## Computed maximum zone-centre phonon frequency without LO shift, formation energy and lattice parameter c for a set of crystals of space group C222

This table reports calculated maximum zone-centre phonon frequency without LO shift, formation energy and lattice parameter c for 8 crystals of space group C222. All values come from PBE calculations performed in GPAW 26.7.0.

| crystal | max. phonon at Γ, no LO shift (cm⁻¹) | formation energy (eV/atom) | c (Å) |
|---|---|---|---|
| Ta2NbGe6 | 254.5 | -0.28 | 6.8075 |
| W2MoSi6 | 413.9 | -0.33 | 6.6366 |
| AlGa5As6 | 346.4 | -0.37 | 5.7631 |
| Ta3Si4Ge2 | 394.9 | -0.38 | 6.6700 |
| WMo2Si6 | 411.1 | -0.40 | 6.6246 |
| Ta2VSi6 | 418.4 | -0.46 | 6.5322 |
| TiC2O6 | 1197.2 | -1.50 | 5.3997 |
| TiGe2O6 | 990.0 | -2.01 | 6.1151 |

On the whole, a higher formation energy is accompanied by a lower maximum zone-centre phonon frequency without LO shift. W2MoSi6 and Ta3Si4Ge2 go against this tendency. W2MoSi6 has the higher formation energy of the two (-0.33 eV/atom against -0.38 eV/atom). Yet its maximum zone-centre phonon frequency without LO shift is higher: 413.9 cm⁻¹ against 394.9 cm⁻¹. The mean maximum zone-centre phonon frequency without LO shift is 355.9 cm⁻¹ for the 3 entries that contain tantalum and 671.7 cm⁻¹ for all other entries.